This table gives calculated values of the maximum shift of a host atom and defect formation energy for 15 point defects in crystals that contain silicon, with every calculation done in MACE at the MACE-MPA-0 level.

```
crystal     crystal structure                                                                      defect  max. shift of a host atom (Å)  defect formation energy (eV)
Si3Ge4Sn                   Cm                           Si-on-Ge antisite (site 2 of 4), cell of 32 atoms                           0.06                           0.0
Si3GeO8                  Cmmm                           Ge-on-Si antisite (site 2 of 2), cell of 24 atoms                           0.09                           3.2
TiTaSi2                  Immm  Ta-on-Ti antisite, +1% biaxial strain in the (010) plane, cell of 32 atoms                           0.10                           0.7
HfTi7Si8                   Pm                                  Ti vacancy (site 6 of 7), cell of 31 atoms                           0.12                           3.1
Si2GeSn                  P3m1                                         Sn-on-Ge antisite, cell of 36 atoms                           0.14                           0.1
SiGeO4                 I4_1md                         O vacancy (next to 2 Ge and 1 Si), cell of 47 atoms                           0.20                           5.0
TiVCo2Si2              Pmn2_1                           Si-on-Co antisite (site 2 of 2), cell of 24 atoms                           0.20                           0.9
Zr2SiGeO8                Cmm2                                   O vacancy (site 2 of 4), cell of 23 atoms                           0.22                           3.5
Si2C                     P3m1                                   C vacancy (site 2 of 2), cell of 23 atoms                           0.23                           2.3
HfSi5N8                   I-4                                           Li interstitial, cell of 29 atoms                           0.24                           1.2
HfPtSi2                Pmn2_1           Pt-on-Si antisite (next to 4 Hf, 3 Pt and 3 Si), cell of 32 atoms                           0.32                          -1.4
Si3Ge5                   P3m1                                  Ge vacancy (site 3 of 5), cell of 31 atoms                           0.34                           2.0
Si3Ge                  P2_1/m                                            H interstitial, cell of 33 atoms                           0.47                           1.0
Si3Ge2SnN8                 Pm                                  Ge vacancy (site 2 of 2), cell of 27 atoms                           0.53                           8.0
CoNi3Si8                Pm-3m                                           Co interstitial, cell of 25 atoms                           2.64                           0.0
```

The maximum shift of a host atom ranges from 0.06 Å for the Si-on-Ge antisite in Si3Ge4Sn, which has the smallest maximum shift of a host atom, up to 2.64 Å for the Co interstitial in CoNi3Si8, which has the largest maximum shift of a host atom. For these crystals, the defect formation energy and the maximum shift of a host atom vary without any clear connection to each other.